Calculations with PBEsol, performed in VASP 6.6.1, yield the density, volume per atom and formation energy of the 8 crystals of three elements listed below.

| crystal | structure | density (g/cm³) | volume per atom (Å³) | formation energy (eV/atom) |
|---|---|---|---|---|
| Ag3Hg3P2 | Pmmm | 8.0 | 25.615 | 0.373 |
| AgAu6Sn5 | P3m1 | 12.4 | 21.064 | 0.041 |
| Cs2MnH6 | Fm-3m | 3.2 | 19.093 | -0.123 |
| Mg3AlSi8 | R-3m | 2.4 | 18.567 | 0.050 |
| InAgO2 | P6_3/mmc | 7.2 | 14.656 | -1.107 |
| NiIrSi2 | Pm | 9.7 | 13.146 | -0.664 |
| VWO4 | I-4m2 | 8.1 | 10.229 | -2.190 |
| Hf2GeO6 | Immm | 9.6 | 10.115 | -2.739 |

With respect to the formation energy, the extremes are Ag3Hg3P2 at 0.373 eV/atom and Hf2GeO6 at -2.739 eV/atom. Crystals with a larger volume per atom tend to have a higher formation energy as well. A counterexample is provided by AgAu6Sn5 and Mg3AlSi8. The volume per atom is 21.064 Å³ for AgAu6Sn5 and 18.567 Å³ for Mg3AlSi8, so that of AgAu6Sn5 is larger. The formation energy is 0.041 eV/atom for AgAu6Sn5 and 0.050 eV/atom for Mg3AlSi8, so that of AgAu6Sn5 is lower. A mean formation energy of -2.012 eV/atom is found for the 3 crystals that contain oxygen, and one of -0.065 eV/atom for the rest.